The table lists band gap and electron affinity for 17 films with (11-20) faces that contain phosphorus, calculated with PBE0@PBE in GPAW. The crystal structures had been relaxed with PBE before these calculations.

| crystal | crystal structure | film | band gap (eV) | electron affinity (eV) |
|---|---|---|---|---|
| Al4SbAs2P(11-20) | – | 8 Å, Sb at the surface | 2.216 | 3.6 |
| Li2ZnCdP2(11-20) | R3m | 8.4 Å | 2.455 | 2.6 |
| AlGaInP3(11-20) | P3m1 | 6.0 Å | 1.970 | 4.3 |
| AlP(11-20) | wurtzite | 11.7 Å | 3.250 | 3.3 |
| GaP(11-20) | R-3m | 3.9 Å | 2.060 | 3.7 |
| Mg2PBr(11-20) | R3m | 16.9 Å | 2.255 | 3.7 |
| GaInAsP(11-20) | P3m1 | 4.1 Å | 3.273 | 3.1 |
| Al3As2P(11-20) | P3m1 | 4.0 Å | 3.471 | 3.1 |
| Al5Ga5As6P4(11-20) | – | 10 Å, P at the surface | 2.102 | 3.9 |
| BaMg2P2(11-20) | P-3m1 | 8.8 Å | 2.851 | 2.0 |
| Al2SbP(11-20) | R3m | 16.6 Å | 1.700 | 3.7 |
| AlIn2AsP2(11-20) | P3m1 | 4.2 Å | 3.248 | 3.0 |
| Al2GaAsP2(11-20) | P3m1 | 7.9 Å | 2.590 | 3.7 |
| GaInP2(11-20) | R3m | 6.1 Å | 1.878 | 4.2 |
| GaAlP2(11-20) | P3m1 | 5.8 Å | 2.531 | 4.0 |
| AlGa2As2P(11-20) | P3m1 | 8.0 Å | 2.495 | 3.5 |
| Ga2AsP(11-20) | R3m | 4.0 Å | 3.157 | 3.0 |

The electron affinity is largest for AlGaInP3(11-20) at 4.3 eV and smallest for BaMg2P2(11-20) at 2.0 eV. The band gap and the electron affinity tend to move in opposite directions across the table. AlP(11-20) and Li2ZnCdP2(11-20) go against this: AlP(11-20) has the larger band gap (3.250 eV against 2.455 eV), yet its electron affinity is larger, 3.3 eV against 2.6 eV. Averaged over the 9 crystals that contain gallium, the electron affinity is 3.7 eV. The remaining entries average 3.1 eV.